Mean nearest-neighbour distance, transverse speed of sound and formation energy of crystals that contain silicon

For each of 9 crystals that contain silicon, the table shows the mean nearest-neighbour distance, transverse speed of sound and formation energy. These figures were computed with PET-OMat-S, using UPET.

| crystal | mean nearest-neighbour distance (Å) | transverse speed of sound (km/s) | formation energy (eV/atom) |
|---|---|---|---|
| CoPdSi (P-62m) | 2.3530 | 2.96 | -0.505 |
| HfNbW2Si4 (Pmm2) | 2.5791 | 2.49 | -0.211 |
| TaVSi4 (P6_222) | 2.5469 | 4.26 | -0.450 |
| FeCoSiGe (P4mm) | 2.4264 | 2.21 | -0.215 |
| Ta3Si5Ge (Cm) | 2.6933 | 3.48 | -0.346 |
| MnPdSi (P-62m) | 2.4230 | 2.52 | -0.381 |
| MoSiN2 (P3m1) | 1.8197 | 4.54 | -0.624 |
| RuWSi (half-Heusler) | 2.5233 | 2.61 | -0.144 |
| Ni2Ir2SiGe3 (Pm) | 2.3959 | 2.55 | -0.380 |

There is a broad trend in the table. A higher formation energy tends to go with a larger mean nearest-neighbour distance, though not in every case. Not every crystal fits. RuWSi has the higher formation energy (-0.144 eV/atom, against -0.346 eV/atom for Ta3Si5Ge) but the smaller mean nearest-neighbour distance (2.5233 Å, against 2.6933 Å). FeCoSiGe and TaVSi4 also go against the tendency. FeCoSiGe has the higher formation energy (-0.215 eV/atom against -0.450 eV/atom), yet its mean nearest-neighbour distance is smaller than that of TaVSi4: 2.4264 Å against 2.5469 Å. Among these crystals, RuWSi has the highest formation energy (-0.144 eV/atom) and MoSiN2 the lowest formation energy (-0.624 eV/atom). Such calculations leave open whether every one of these crystals can be made. Some of them exist only on paper.